**Calculated density and density of states near the Fermi level of crystals that contain nickel**

Here we collect calculated density and density of states near the Fermi level for 10 crystals that contain nickel. The calculations used PBE and were run in CP2K 2026.2. Calculations of this kind do not tell us whether all of these crystals can actually be made, and some of them exist only on paper.

\begin{tabular}{lrr}
\hline
crystal & density (g/cm³) & DOS within 0.2 eV of the Fermi level (states/eV per atom) \\
\hline
CoNiSi4 (R-3m) & 4.891 & 0.197 \\
Al3Ni2 (P-3m1) & 4.741 & 0.266 \\
Ni2IrSi6 (P-3m1) & 6.218 & 0.274 \\
NiRu2Si6 (Immm) & 5.488 & 0.369 \\
Al5NiAg2 (Pmm2) & 5.386 & 0.371 \\
TaNi2 (I4/mmm) & 12.480 & 0.442 \\
Ni3SnPbS2 (R-3m) & 7.470 & 0.526 \\
ZnAlNi6C2 (P4/mmm) & 7.200 & 0.549 \\
NiAgSe2S2 (P2/m) & 5.550 & 0.556 \\
Al4Ni2W3 (C222) & 9.951 & 0.758 \\
\hline
\end{tabular}

The density of states near the Fermi level and the density tend to go together in this table: a higher density of states near the Fermi level usually comes with a higher density. The trend does not hold for NiAgSe2S2 and TaNi2. The density of states near the Fermi level is 0.556 states/eV per atom for NiAgSe2S2 and 0.442 states/eV per atom for TaNi2, while the density is 5.550 g/cm³ and 12.480 g/cm³ respectively, so the density of NiAgSe2S2 is lower. The density is highest for TaNi2 (12.480 g/cm³) and lowest for Al3Ni2 (4.741 g/cm³).